**Calculated shear modulus, transverse speed of sound, band gap and lattice thermal conductivity at 300 K of crystals of four elements**

The values in the table are not measured but calculated: shear modulus, transverse speed of sound, band gap and lattice thermal conductivity at 300 K for 6 crystals of four elements, obtained with PBEsol in the unnamed plane-wave code.

```
crystal	shear modulus (GPa)	transverse speed of sound (km/s)	band gap (eV)	lattice thermal conductivity at 300 K (W/(m K))
Cd5Te2Se2S (R3m)	15	1.611	0.000	3.7
ZnCd5Te4Se2 (P3m1)	15	1.618	0.261	3.6
AlGa2In2Sb5 (R3m)	24	2.131	0.000	10.3
AlIn5As3P3 (P3m1)	31	2.517	0.308	19.3
Zn3Be2SeS4 (I-4m2)	42	3.272	2.710	24.2
HfSiSn2O8 (Cmmm)	110	3.923	2.174	10.5
```

As a rule, the transverse speed of sound and the band gap rise together here, although the rule need not hold for every pair. Not every pair follows this. Although AlGa2In2Sb5 has a higher transverse speed of sound than ZnCd5Te4Se2 (2.131 km/s against 1.618 km/s), its band gap is smaller (0.000 eV against 0.261 eV).

Keep in mind that these calculations cannot show whether every crystal listed can actually be made, and some are known only on paper.